# Crystals that contain titanium: mean nearest-neighbour distance and density of states near the Fermi level

Below are 15 crystals that contain titanium. For each one the table gives the mean nearest-neighbour distance and density of states near the Fermi level, as calculated with PBE in VASP 6.6.1.

| crystal | mean nearest-neighbour distance (Å) | DOS within 0.2 eV of the Fermi level (states/eV per atom) |
|---|---|---|
| Ti2CoNiPd2Si2 (Pm) | 2.4459 | 0.7 |
| TiPd (CsCl type) | 2.7496 | 1.6 |
| LaTiO3 (P3m1) | 2.1698 | 0.5 |
| Zr2TiN3 (I4/mmm) | 2.1955 | 0.4 |
| TiIr (CsCl type) | 2.7012 | 1.7 |
| TiMoSi4 (Amm2) | 2.4999 | 0.6 |
| TiAgS2 (R3m) | 2.5401 | 0.6 |
| Hf2TiVN4 (Cmmm) | 2.1943 | 0.4 |
| HfTi3P3C (R3m) | 2.4058 | 0.5 |
| LaTi2BiO6 (P4/mmm) | 2.1402 | 0.6 |
| TiNbSiC (P4/mmm) | 2.3658 | 0.5 |
| ZrTiTa2Si4 (Pmmm) | 2.6097 | 0.5 |
| Sr2TiNbO6 (I4/m) | 2.1389 | 0.2 |
| TiMo (Cmmm) | 2.6742 | 1.2 |
| TiS (zinc blende) | 2.3654 | 1.4 |

There is a general tendency for the mean nearest-neighbour distance to be larger in crystals whose density of states near the Fermi level is higher. Counterexample: TiS, density of states near the Fermi level 1.4 states/eV per atom, mean nearest-neighbour distance 2.3654 Å, against ZrTiTa2Si4, density of states near the Fermi level 0.5 states/eV per atom, mean nearest-neighbour distance 2.6097 Å. The density of states near the Fermi level is higher for TiS, the mean nearest-neighbour distance smaller. Of all entries, TiPd has the largest mean nearest-neighbour distance at 2.7496 Å, and Sr2TiNbO6 has the smallest mean nearest-neighbour distance at 2.1389 Å.